# Films that contain zirconium: calculated density of states near the Fermi level and work function

Using VASP 6.6.1 with r2SCAN, we calculated the density of states near the Fermi level and work function of 10 films that contain zirconium, and the results are collected in the table. Prior to these calculations, PBE was used to relax the structures.

```
crystal         crystal structure                     film  DOS within 0.2 eV of the Fermi level (states/eV per atom)  work function (eV)
ZrRe2(10-10)             P6_3/mmc                    4.6 Å                                                        1.6               3.929
Zr2Zn(100)                 I4/mmm                    8.2 Å                                                        1.1               3.431
ZrTiW2N2(010)                Amm2                    3.5 Å                                                        1.0               4.479
ZrWSi2(010)                     –  10 Å, Zr at the surface                                                        0.6               3.464
Zr2AlN(10-10)            P6_3/mmc                   14.1 Å                                                        0.6               3.842
ZrTi4N5(001)                 Immm                    7.6 Å                                                        0.5               2.914
Zr2TiN3(110)               I4/mmm                    4.5 Å                                                        0.5               2.380
Zr3NbC4(11-20)               R-3m                    4.9 Å                                                        0.4               3.545
ZrHf5N6(100)                 C2/m                   14.5 Å                                                        0.4               3.555
ZrTa5C6(100)                 C2/m                    9.6 Å                                                        0.3               4.076
```

At 1.6 states/eV per atom, the density of states near the Fermi level of ZrRe2(10-10) is the highest listed. ZrTa5C6(100) sits at the other end with 0.3 states/eV per atom. Here, work function and density of states near the Fermi level show no consistent connection.